### Results for films that contain carbon: surface energy and mean nearest-neighbour distance

Calculations with MACE-MPA-0, carried out in MACE, gave the surface energy and mean nearest-neighbour distance of 8 films that contain carbon shown in the table.

| crystal | crystal structure | film | surface energy (J/m²) | mean nearest-neighbour distance (Å) |
|---|---|---|---|---|
| SiPbC2(11-20) | P3m1 | 6.8 Å | 0.72 | 1.993 |
| Ti2CO2(100) | I-4m2 | 8.2 Å | 1.16 | 1.949 |
| SiC(11-20) | R-3m | 4.6 Å | 1.71 | 1.637 |
| ZrTa2C3(010) | Pmmn | 4.6 Å | 2.01 | 2.154 |
| Ta2Nb2CN3(010) | C2/m | 7.5 Å | 2.17 | 2.120 |
| TaC(11-20) | WC type | 9.2 Å | 2.31 | 2.165 |
| NbWC(11-20) | P3m1 | 7.7 Å | 2.75 | 2.096 |
| ZrHf2C3(10-10) | P-3m1 | 11.3 Å | 3.60 | 2.228 |

Among these crystals, the surface energy reached its maximum of 3.60 J/m² for ZrHf2C3(10-10) and its minimum of 0.72 J/m² for SiPbC2(11-20). On the whole, the mean nearest-neighbour distance and the surface energy rose together: crystals whose mean nearest-neighbour distance was larger mostly also had a higher surface energy.

The trend was broken by SiPbC2(11-20) and SiC(11-20): although the mean nearest-neighbour distance was larger for SiPbC2(11-20) (1.993 Å) than for SiC(11-20) (1.637 Å), the surface energy of SiPbC2(11-20) was lower, at 0.72 J/m² against 1.71 J/m². An additional deviation was observed between ZrTa2C3(010) and NbWC(11-20). Compared with NbWC(11-20), ZrTa2C3(010) showed a larger mean nearest-neighbour distance (2.154 Å against 2.096 Å), while its surface energy was lower (2.01 J/m² against 2.75 J/m²).